Below are the outward shift of the neighbours and defect formation energy of 16 point defects in crystals that contain silicon, all calculated with PET-OMat-S using UPET.

| crystal | crystal structure | defect | mean outward shift of neighbours (Å) | defect formation energy (eV) |
|---|---|---|---|---|
| TiWSi3C5 | P3m1 | Si vacancy (site 3 of 3), cell of 39 atoms | 0.194 | 4.86 |
| SiC | Imm2 | C-on-Si antisite, +2.25% biaxial strain in the (110) plane, cell of 32 atoms | −0.213 | 4.39 |
| SnGeSiC | R3m | Sn vacancy, cell of 27 atoms | 0.365 | 3.60 |
| HfSi | Pnma | Hf vacancy, cell of 31 atoms | −0.072 | 3.39 |
| Si4SnC5 | P3m1 | Si-on-C antisite (site 2 of 5), cell of 40 atoms | 0.226 | 3.31 |
| WSiC2 | P6_3mc | Si-on-C antisite (next to 3 Si and 1 W), cell of 32 atoms | 0.296 | 2.38 |
| Cd2SiGeAs4 | I-4 | Si vacancy, cell of 31 atoms | −0.568 | 2.35 |
| SrSi2 | Pnma | Sr vacancy (9-fold site), cell of 23 atoms | 0.004 | 2.32 |
| Be4NiSi | F-43m | Be-on-Ni antisite, cell of 24 atoms | −0.001 | 2.06 |
| HfTiTa2Si8 | Pm | Ta vacancy (site 1 of 2), cell of 23 atoms | −0.093 | 1.93 |
| ZrHf2TiSi8 | C222 | Si vacancy (next to 2 Hf, 9 Si, 1 Ti and 2 Zr), cell of 23 atoms | −0.006 | 1.90 |
| Hf4Ti3IrSi8 | Pm | Si vacancy (site 6 of 8), cell of 31 atoms | 0.019 | 1.48 |
| TiCoNi2Si2 | Pmc2_1 | Co vacancy, cell of 23 atoms | 0.001 | 1.42 |
| Si4GeC3 | P-43m | Ge vacancy, cell of 31 atoms | −0.240 | 1.07 |
| CoNi2Si6 | P-3m1 | Co-on-Si antisite (next to 3 Co, 1 Ni and 6 Si), cell of 36 atoms | −0.014 | 0.82 |
| CoNiSi | half-Heusler | Ni-on-Co antisite, cell of 24 atoms | 0.021 | −0.35 |

The defect formation energy is highest for the Si vacancy in TiWSi3C5 (4.86 eV) and lowest for the Ni-on-Co antisite in CoNiSi (−0.35 eV). Across the table, the defect formation energy and the outward shift of the neighbours vary without a clear pattern between them. Although the Si vacancy in Cd2SiGeAs4 and the Sr vacancy in SrSi2 match closely in defect formation energy (2.35 eV against 2.32 eV), their outward shift of the neighbours is clearly different (−0.568 Å against 0.004 Å).

I treat the defects as neutral and give their energies for atoms exchanged with the pure elements.